Here 16 crystals of space group Cmmm are set side by side by their longitudinal speed of sound, shear modulus, Debye temperature and density. Every value was computed with r2SCAN using VASP.

```
crystal   longitudinal speed of sound (km/s)  shear modulus (GPa)  elastic Debye temperature (K)  density (g/cm³)
SnPb3Se4                                3.49                   30                          214.9            7.568
Sn4TeSe3                                3.86                   31                          241.8            6.113
HfW                                     4.07                   63                          249.3           16.548
AuPd3                                   4.07                   38                          223.4           13.715
TaW                                     4.43                   73                          263.5           17.977
Ge4TeSe3                                4.58                   47                          327.2            5.848
Al3Pt5                                  4.72                   82                          319.7           15.058
NbW                                     5.04                   72                          301.2           13.689
TaSi                                    5.37                   98                          394.5           11.141
Al3Pd5                                  5.52                   69                          384.3            8.876
Al3Ni5                                  6.65                   87                          526.5            6.855
TiSi                                    6.89                   53                          475.5            4.370
GeSn3O8                                 7.41                  109                          593.2            6.770
Zr3GeO8                                 8.18                  107                          643.1            5.480
Si3SnO8                                 9.93                  175                          928.1            5.198
TiSiO4                                 10.68                  161                          973.5            4.250
```

- The longitudinal speed of sound spans a range from 3.49 km/s for SnPb3Se4 up to 10.68 km/s for TiSiO4.
- Broadly speaking, a higher longitudinal speed of sound goes hand in hand with a higher Debye temperature in this table.
- Not every crystal follows suit. Although NbW exceeds Ge4TeSe3 in longitudinal speed of sound, with 5.04 km/s against 4.58 km/s, its Debye temperature of 301.2 K is lower than that of Ge4TeSe3, which is 327.2 K.